SIESTA calculations with LDA gave the minimum direct gaps of the 11 crystals that contain aluminium in the table. Relaxation of the structures had been done earlier, with r2SCAN. Unlike the other columns, the mean atomic mass is fixed by the formula alone.

```
crystal      structure  mean atomic mass (u)  minimum direct gap (eV)
Al2PN           Pmn2_1                    25                    0.203
Al2InBN4            Cm                    29                    2.281
Al4GaP5           Imm2                    33                    1.482
Al2InBP4            Cm                    38                    0.509
Al2Ga3P5           R3m                    42                    1.784
AlGaInN3        P6_3mc                    42                    1.066
AlFe2BiO6           R3                    44                    0.404
ZrAl2PbO6          R32                    45                    2.772
Al5Ga3As4P4         Cm                    48                    0.420
Al2InBAs4           Cm                    60                    0.151
Al3GaSb4           R3m                    80                    0.537
```

Of all entries, ZrAl2PbO6 reaches the largest minimum direct gap, 2.772 eV, while Al2InBAs4 has the smallest minimum direct gap, 0.151 eV. The table shows no clear relation between minimum direct gap and mean atomic mass. In the series Al2InBN4 2.281 eV, Al2InBP4 0.509 eV, Al2InBAs4 0.151 eV, where one element moves down its group, the minimum direct gap falls at each step.